# Crystals of two elements: net spin moments per atom

This record gives calculated net spin moments per atom for 15 crystals of two elements. The calculations were run in GPAW with PBE. The mean atomic mass listed was obtained from the formula of each crystal.

| crystal | mean atomic mass (u) | net moment per atom (μB) |
|---|---|---|
| MnCd3 (P4/mmm) | 98.04 | 0.000 |
| FeSn2 (I4/mcm) | 97.75 | 0.000 |
| CoO (I-4m2) | 37.47 | 0.000 |
| NiF2 (P4_2/mnm) | 32.23 | 0.000 |
| Cu3O4 (Fd-3m) | 36.38 | 0.337 |
| CuRh2 (I4/mcm) | 89.79 | 0.588 |
| FeCu3 (Fm-3m) | 61.62 | 0.726 |
| FeIr3 (Cu3Au type) | 158.13 | 0.785 |
| Co5Cu3 (Pmm2) | 60.66 | 1.012 |
| Cr5Te8 (P-3m1) | 98.52 | 1.099 |
| Co3Ag (Cu3Au type) | 71.17 | 1.319 |
| FeBr2 (rutile) | 71.88 | 1.333 |
| Fe3C (Pnma) | 44.89 | 1.411 |
| Fe3Pt (Cu3Au type) | 90.65 | 2.136 |
| Fe5Pt (P4/mmm) | 79.05 | 2.269 |

The mean atomic mass of MnCd3 (98.04 u) was close to that of Cr5Te8 (98.52 u), while the net spin moment per atom differed markedly, at 0.000 μB and 1.099 μB. Sorting the entries by mean atomic mass did not bring any order into the net spin moment per atom. The mean net spin moment per atom was 1.237 μB among the 7 crystals that contain iron and 0.544 μB among the rest.